Here are 14 crystals of three elements with their formation energy and density of states near the Fermi level. The values were calculated with HSE06, using the unnamed code.

| crystal | formation energy (eV/atom) | DOS within 0.2 eV of the Fermi level (states/eV per atom) |
|---|---|---|
| SiSnP2 (I-42d) | 0.071 | 0.041 |
| BaTiSe3 (P4mm) | -1.596 | 0.042 |
| Zr4C3N (Pm-3m) | -1.279 | 0.150 |
| InNi3N (Pm-3m) | -0.204 | 0.170 |
| SrRuO3 (I4/mcm) | -1.852 | 0.180 |
| NbNi2Si2 (I4/mmm) | -0.649 | 0.289 |
| TiVAs (P4/nmm) | -0.552 | 0.290 |
| AlInAu6 (P4/mmm) | -0.162 | 0.293 |
| TiVN (P4/nmm) | -1.334 | 0.316 |
| LaWO4 (Cmmm) | -2.484 | 0.345 |
| Y3InN (Pm-3m) | -1.139 | 0.352 |
| TiVC (P4/nmm) | -0.689 | 0.476 |
| AlInPt6 (P4/mmm) | -0.679 | 0.570 |
| AlInIr6 (P4/mmm) | -0.169 | 0.718 |

The density of states near the Fermi level is highest for AlInIr6 (0.718 states/eV per atom) and lowest for SiSnP2 (0.041 states/eV per atom). There is no clear pattern linking the density of states near the Fermi level to the formation energy in these data. Among the 3 crystals that contain aluminium, the density of states near the Fermi level averages 0.527 states/eV per atom, while the other crystals average 0.241 states/eV per atom.